### Computed formation energy, mean nearest-neighbour distance and density across crystals that contain copper

For 9 crystals that contain copper, the formation energy, mean nearest-neighbour distance and density shown below come from calculations with PET-OMat-S, run in UPET 0.3.1.

| crystal | structure | formation energy (eV/atom) | mean nearest-neighbour distance (Å) | density (g/cm³) |
|---|---|---|---|---|
| Na2LiCuS2 | P-6m2 | -0.914 | 2.5355 | 2.76 |
| Y3CuTeSeS3 | P-6 | -1.258 | 2.4825 | 3.25 |
| LiCuAgS2 | I-4m2 | -0.275 | 2.4803 | 4.86 |
| GaCuTeS | Aem2 | -0.348 | 2.4135 | 5.17 |
| ZrAl2Cu | P4/nmm | -0.314 | 2.7319 | 5.17 |
| Ti3NbCu2 | P4/mmm | -0.026 | 2.7147 | 6.45 |
| AlCoCu | P3m1 | -0.033 | 2.4877 | 6.68 |
| Al2Co5Cu3 | Pm | 0.048 | 2.4613 | 7.58 |
| CoCu | Imma | 0.155 | 2.5123 | 8.97 |

Looking at formation energy alone, CoCu leads with 0.155 eV/atom, and Y3CuTeSeS3 trails with -1.258 eV/atom. As a rule, density and formation energy rise together in this table. The tendency has exceptions, among them GaCuTeS and LiCuAgS2. Although the density of GaCuTeS is higher, at 5.17 g/cm³ against 4.86 g/cm³, its formation energy is lower: -0.348 eV/atom against -0.275 eV/atom. The 4 crystals that contain sulfur have a mean formation energy of -0.699 eV/atom, the others one of -0.034 eV/atom.

Some of these crystals exist only on paper, and calculations of this kind cannot show which of them can be made.